The following table gives the calculated minimum direct gaps of 16 crystals that contain silicon. The calculations were carried out with evGW0@r2SCAN in VASP. The structures used here had previously been relaxed with HSE06. Unlike the other quantities, the mean atomic mass follows from the formula and is not a calculated result.

```
crystal              minimum direct gap (eV)  mean atomic mass (u)
SiC2N4 (Pn-3m)                         6.294                    15
Zn2SiSnO6 (R3)                         5.086                    37
SiGe5N8 (Pm)                           4.837                    36
Zr2TiSiO8 (Cmm2)                       4.431                    32
SiC (P6_3mc)                           4.193                    20
Si3Sn3N8 (C2)                          3.112                    39
ZrSiS4 (I4_1/amd)                      2.935                    41
InCuSi2O6 (R3)                         2.736                    33
Cd4SiGeO8 (P2/m)                       2.277                    48
SrGaSiH (P3m1)                         1.836                    47
ZnSiAs2 (I-42d)                        1.762                    61
SiGe (P6_3mc)                          1.522                    50
SiGe (P-6m2)                           1.454                    50
CdCu2SiSe2S2 (Fmm2)                    1.395                    61
SiSn (P6_3mc)                          1.018                    73
ZnCu2SiTe4 (I-42m)                     0.955                    91
```

A tendency is seen for the minimum direct gap to decrease as the mean atomic mass increases: crystals with a higher mean atomic mass mostly show a smaller minimum direct gap. An exception is provided by Zn2SiSnO6 and SiC. The mean atomic mass is higher for Zn2SiSnO6, at 37 u compared with 20 u, yet the minimum direct gap of Zn2SiSnO6 is larger, at 5.086 eV compared with 4.193 eV. When the 3 crystals that contain nitrogen are taken separately, their minimum direct gaps average 4.748 eV. The other crystals average 2.431 eV. The largest minimum direct gap in the table is found for SiC2N4 (6.294 eV), and the smallest minimum direct gap for ZnCu2SiTe4 (0.955 eV).